### Crystals that contain ruthenium: degree of spin polarisation near the Fermi level and maximum atomic spin moment

The table below lists the degree of spin polarisation near the Fermi level and maximum atomic spin moment of 9 crystals that contain ruthenium, as calculated with AM05 in Quantum ESPRESSO. Before the calculations, the structures were relaxed with PBEsol.

| crystal | degree of spin polarisation (%) | max. spin moment of an atom (μB) |
|---|---|---|
| GaFe2Ru (Heusler) | 36.60 | 2.26 |
| CoNiRu2 (P2/m) | 20.36 | 1.77 |
| Cu2AgRu (I-4m2) | 14.84 | 0.26 |
| Fe2RuPb (Heusler) | 52.53 | 2.38 |
| SrRuO3 (cubic perovskite) | 11.29 | 0.61 |
| SrCaRu2O6 (Imm2) | 5.28 | 0.65 |
| AlRhRu (Pmmm) | 2.14 | 0.34 |
| FeRuBi2O6 (R3) | 39.18 | 3.38 |
| Fe2RuBiO6 (R3) | 82.53 | 3.37 |

As a rule, those crystals whose maximum atomic spin moment is larger also have a degree of spin polarisation near the Fermi level that is higher. An exception is SrCaRu2O6 compared with Cu2AgRu. Its maximum atomic spin moment is larger: 0.65 μB versus 0.26 μB. Its degree of spin polarisation near the Fermi level is lower: 5.28 % versus 14.84 %. The 4 crystals that contain iron have a mean degree of spin polarisation near the Fermi level of 52.71 %, compared with 10.78 % for the others.